Crystals of space group Cmc2_1 that contain nitrogen: density, minimum direct gap and mean nearest-neighbour distance

For 8 crystals of space group Cmc2_1 that contain nitrogen, the table gives density, minimum direct gap and mean nearest-neighbour distance. The values come from r2SCAN calculations that I run in the unnamed code. I include the mean atomic mass for comparison, but it comes straight from the formula, not from the calculations.

```
crystal,density (g/cm³),minimum direct gap (eV),mean nearest-neighbour distance (Å),mean atomic mass (u)
Ga3SbN2,6.36,1.53,2.098,59.8
Ga3AsN2,6.01,1.77,2.050,52.0
Ga3PN2,5.36,2.28,2.031,44.7
Sc2GaN3,4.41,1.41,2.002,33.6
Sc3BN4,3.65,1.65,1.863,25.2
LiGe2N3,4.86,3.48,1.862,32.4
Ge2N2O,4.55,3.52,1.784,37.9
InB2N3,5.93,1.36,1.666,29.7
```

The density is highest for Ga3SbN2, at 6.36 g/cm³, and lowest for Sc3BN4, at 3.65 g/cm³. On the whole, the mean atomic mass rises with the density: where the density is higher, the mean atomic mass tends to be higher too. Compare InB2N3 with Ge2N2O. The density is 5.93 g/cm³ for InB2N3 and 4.55 g/cm³ for Ge2N2O. The mean atomic mass is 29.7 u and 37.9 u. So InB2N3 has the higher density and yet the lower mean atomic mass. The lower density of Ge2N2O comes from the room its atoms take up. They occupy 13.8 Å³ each, while those of InB2N3 occupy 8.3 Å³, and this more than offsets the heavier atoms of Ge2N2O. The crystals that contain gallium (4 of them) have a mean density of 5.54 g/cm³, the others one of 4.75 g/cm³.